# Crystals of space group I4/mmm: minimum direct gap and effective electron mass

Using PBEsol in CP2K 2026.2, we calculated the minimum direct gap and effective electron mass of 12 crystals of space group I4/mmm, and the results are listed below.

| crystal | minimum direct gap (eV) | electron mass (mₑ) |
|---|---|---|
| Sr2TiO4 | 2.1 | 0.583 |
| BaS2 | 1.4 | 0.478 |
| Cd2PbF6 | 3.2 | 0.430 |
| BaO2 | 2.1 | 0.536 |
| Ba2HfSe2S2 | 0.6 | 0.239 |
| Li3ICl2 | 4.8 | 0.411 |
| BaSe2 | 1.0 | 0.632 |
| K2MgH4 | 3.1 | 0.378 |
| Zr2Pb3O7 | 2.0 | 0.373 |
| Ti2Pb3O7 | 1.8 | 0.656 |
| Hf2Pb3O7 | 2.0 | 0.357 |
| Zr2Hf3O10 | 3.6 | 0.919 |

Knowing the effective electron mass of a crystal in this set tells you little about its minimum direct gap. The largest effective electron mass in the table belongs to Zr2Hf3O10 (0.919 mₑ). The smallest effective electron mass belongs to Ba2HfSe2S2 (0.239 mₑ). In the series Ti2Pb3O7 0.656 mₑ, Zr2Pb3O7 0.373 mₑ, Hf2Pb3O7 0.357 mₑ, only one element changes, moving down its group, and the effective electron mass falls at every step.